# Distance to the site's neighbours and change in volume per atom across point defects in crystals that contain germanium

Each row is one of 7 point defects in crystals that contain germanium, with its calculated distance to the site's neighbours and change in volume per atom. The method was MACE-MPA-0, and the program was MACE 0.3.16.

| crystal | crystal structure | defect | mean distance to neighbours (Å) | change in volume (%) |
|---|---|---|---|---|
| Si2GeC | P6_3mc | 25% Ga | 2.046 | 5.2 |
| SiGe | R3m | Al-doped, +2.4% biaxial strain in the (0001) plane, cell of 32 atoms | 2.496 | 0.4 |
| Si3Ge | R3m | 4.17% Ga, +1% biaxial strain in the (0001) plane | 2.393 | 0.3 |
| Si9Ge7 | P3m1 | 14.3% As | 2.485 | 0.2 |
| Ge3C | Cm | 5.56% Al | 1.968 | -0.4 |
| Si3Ge2Sn | P3m1 | P-doped, +1% biaxial strain in the (0001) plane, cell of 24 atoms | 2.417 | -0.8 |
| Ge | P6_3/mmc | Ni-doped, cell of 32 atoms | 2.313 | -0.8 |

Distance to the site's neighbours and change in volume per atom show no clear relation in this table.